The table lists the density of states near the Fermi level, degree of spin polarisation near the Fermi level and net spin moment per atom of 12 crystals of space group P4/mmm that contain oxygen, calculated with PBE in VASP. Geometries were taken from a preceding PBEsol relaxation. The mean atomic mass is not a calculated quantity. It follows directly from the chemical formula.

| crystal | DOS within 0.2 eV of the Fermi level (states/eV per atom) | mean atomic mass (u) | degree of spin polarisation (%) | net moment per atom (μB) |
|---|---|---|---|---|
| Ba2NbFeO6 | 0.261 | 51.94 | 44.7 | 0.394 |
| Sr2TiFeO6 | 0.187 | 37.49 | 54.9 | 0.332 |
| Ce2TiAlO6 | 1.242 | 45.11 | 99.0 | 0.302 |
| Sr2VFeO6 | 0.271 | 37.80 | 33.2 | 0.290 |
| Ca2TaFeO6 | 0.289 | 41.29 | 54.0 | 0.262 |
| Ca2NbFeO6 | 0.293 | 32.49 | 56.6 | 0.247 |
| La2ScFeO6 | 0.406 | 47.46 | 78.7 | 0.241 |
| ZrRuPb2O6 | 0.319 | 70.27 | 18.8 | 0.165 |
| Sr2ZrRuO6 | 0.370 | 46.35 | 2.5 | 0.143 |
| La2TiNiO6 | 0.179 | 48.04 | 6.8 | 0.048 |
| Ca2TiRuO6 | 0.350 | 32.51 | 2.2 | 0.044 |
| Sr2ZrOsO6 | 0.326 | 55.27 | 3.7 | 0.037 |

A larger net spin moment per atom is mostly accompanied by a higher degree of spin polarisation near the Fermi level. Ba2NbFeO6 deviates from this trend: its net spin moment per atom (0.394 μB) exceeds that of La2ScFeO6 (0.241 μB), yet its degree of spin polarisation near the Fermi level (44.7 %) is lower than that of La2ScFeO6 (78.7 %). Mean degree of spin polarisation near the Fermi level: 7.8 % for the 3 crystals that contain ruthenium, 48.0 % for the rest.